## Crystals of space group P4mm: calculated maximum zone-centre phonon frequencies without LO shift

Calculations with PBEsol in the unnamed code have given us the maximum zone-centre phonon frequencies without LO shift of 12 crystals of space group P4mm, which are set out in the table below. No calculation stands behind the mean atomic mass, which we obtained from the formula of each crystal.

```
crystal    max. phonon at Γ, no LO shift (cm⁻¹)  mean atomic mass (u)
ZrTaNb2N4                                   590                    64
TiCuAgW                                     252                   101
TiAlRhIr                                    365                    92
ZrTi2NbN4                                   610                    42
SrTi2PbO6                                   768                    49
CoCu2Mo                                     277                    70
Pt2SiGe                                     332                   123
HfTaNb2N4                                   587                    75
HfTi2RuN4                                   635                    54
TiCoIr2                                     277                   123
Ba2TiSnO6                                   730                    54
TiTaNb2N4                                   621                    59
```

On the whole, crystals with a higher maximum zone-centre phonon frequency without LO shift tend to have a lower mean atomic mass, although the trend is not without exceptions. The comparison between Ba2TiSnO6 and ZrTi2NbN4 runs the other way. Although the maximum zone-centre phonon frequency without LO shift of Ba2TiSnO6 is higher, at 730 cm⁻¹ against 610 cm⁻¹, its mean atomic mass is higher, at 54 u against 42 u. Another pair that departs from the tendency is TiAlRhIr and CoCu2Mo. Although the maximum zone-centre phonon frequency without LO shift of TiAlRhIr is higher, at 365 cm⁻¹ compared with 277 cm⁻¹, its mean atomic mass is higher, with 92 u against 70 u for CoCu2Mo.